The 12 point defects in crystals that contain calcium in the table are listed with their outward shift of the neighbours and defect formation energy. These were obtained from calculations with MACE-MPA-0+D3(BJ) in MACE.

| crystal | crystal structure | defect | mean outward shift of neighbours (Å) | defect formation energy (eV) |
|---|---|---|---|---|
| CaS | I4/mmm | S vacancy, −1.5% biaxial strain in the (001) plane, cell of 31 atoms | 0.06 | 0.3 |
| SrCaSi | Pnma | Ca-on-Sr antisite, cell of 24 atoms | −0.02 | 0.0 |
| CaF2 | I4/mmm | F vacancy, +1.5% biaxial strain in the (001) plane, cell of 23 atoms | 0.03 | 0.5 |
| CaRu2O6 | P-31m | Ca-on-Ru antisite, cell of 27 atoms | 0.30 | −3.3 |
| Ca4BiPO | I4mm | O vacancy, cell of 34 atoms | 0.07 | 6.9 |
| SrCaTeS | R3m | S vacancy, cell of 27 atoms | 0.08 | 5.2 |
| CaCdO2 | P4/mmm | O vacancy (next to 4 Ca and 2 Cd), cell of 31 atoms | 0.04 | 5.2 |
| CaZn5O6 | P3m1 | Zn vacancy (site 3 of 5), cell of 35 atoms | 0.46 | 4.8 |
| CaCl2 | fluorite | Ca vacancy, cell of 23 atoms | 0.05 | 0.8 |
| CaTiSiO5 | C2/c | Ti-on-Si antisite, cell of 32 atoms | 0.16 | 0.1 |
| BaCa2PbO | P4/mmm | Ba vacancy, cell of 29 atoms | 0.04 | 2.0 |
| K2CaC2O6 | R-3m | O vacancy, cell of 32 atoms | −0.29 | 5.4 |

In the table, the O vacancy in Ca4BiPO has the highest defect formation energy, at 6.9 eV, and the Ca-on-Ru antisite in CaRu2O6 has the lowest defect formation energy, at −3.3 eV. Sorting by the outward shift of the neighbours does not give any clear pattern in the defect formation energy. The defects considered carry no charge, and the reference for exchanged atoms is the pure elements.